For 10 crystals that contain silicon, the c-axis product of resistivity and mean free path, formation energy and density were calculated with PBEsol using VASP, and the results are collected in the following table.

```json
[
  {"crystal": "NaCdSi (P4/nmm)", "c-axis product of resistivity and mean free path (×10⁻¹⁶ Ω m²)": 42.880, "formation energy (eV/atom)": 0.101, "density (g/cm³)": 4.0},
  {"crystal": "TiVSi2 (R-3m)", "c-axis product of resistivity and mean free path (×10⁻¹⁶ Ω m²)": 26.269, "formation energy (eV/atom)": -0.272, "density (g/cm³)": 4.3},
  {"crystal": "LaAlSi (P-6m2)", "c-axis product of resistivity and mean free path (×10⁻¹⁶ Ω m²)": 71.800, "formation energy (eV/atom)": -0.692, "density (g/cm³)": 4.8},
  {"crystal": "ZrV2Si2 (I4/mmm)", "c-axis product of resistivity and mean free path (×10⁻¹⁶ Ω m²)": 13.857, "formation energy (eV/atom)": -0.672, "density (g/cm³)": 5.5},
  {"crystal": "Zr2Si (I4/mcm)", "c-axis product of resistivity and mean free path (×10⁻¹⁶ Ω m²)": 12.291, "formation energy (eV/atom)": -0.845, "density (g/cm³)": 6.2},
  {"crystal": "YPd2Si2 (I4/mmm)", "c-axis product of resistivity and mean free path (×10⁻¹⁶ Ω m²)": 7.441, "formation energy (eV/atom)": -1.017, "density (g/cm³)": 7.1},
  {"crystal": "Co2SiGe (P4/mmm)", "c-axis product of resistivity and mean free path (×10⁻¹⁶ Ω m²)": 9.481, "formation energy (eV/atom)": -0.338, "density (g/cm³)": 8.1},
  {"crystal": "RuSi (CsCl type)", "c-axis product of resistivity and mean free path (×10⁻¹⁶ Ω m²)": 17.023, "formation energy (eV/atom)": -0.718, "density (g/cm³)": 8.7},
  {"crystal": "TiPtRuSi2 (I-4m2)", "c-axis product of resistivity and mean free path (×10⁻¹⁶ Ω m²)": 8.839, "formation energy (eV/atom)": -0.670, "density (g/cm³)": 8.9},
  {"crystal": "Ni3PdSiGe (P3m1)", "c-axis product of resistivity and mean free path (×10⁻¹⁶ Ω m²)": 11.490, "formation energy (eV/atom)": -0.465, "density (g/cm³)": 9.0}
]
```

Among all entries, the largest c-axis product of resistivity and mean free path is found for LaAlSi and the smallest c-axis product of resistivity and mean free path for YPd2Si2, with values of 71.800 ×10⁻¹⁶ Ω m² and 7.441 ×10⁻¹⁶ Ω m² respectively. The density and the c-axis product of resistivity and mean free path broadly move in opposite directions. Where the density is higher, the c-axis product of resistivity and mean free path is usually smaller. A counterexample is provided by Ni3PdSiGe, whose density of 9.0 g/cm³ is higher than the 7.1 g/cm³ of YPd2Si2, while its c-axis product of resistivity and mean free path of 11.490 ×10⁻¹⁶ Ω m² is larger than that of YPd2Si2, which is 7.441 ×10⁻¹⁶ Ω m². The same kind of departure appears for RuSi and Zr2Si. The density is higher for RuSi than for Zr2Si (8.7 g/cm³ and 6.2 g/cm³), and yet the c-axis product of resistivity and mean free path of RuSi is larger (17.023 ×10⁻¹⁶ Ω m², compared with 12.291 ×10⁻¹⁶ Ω m²).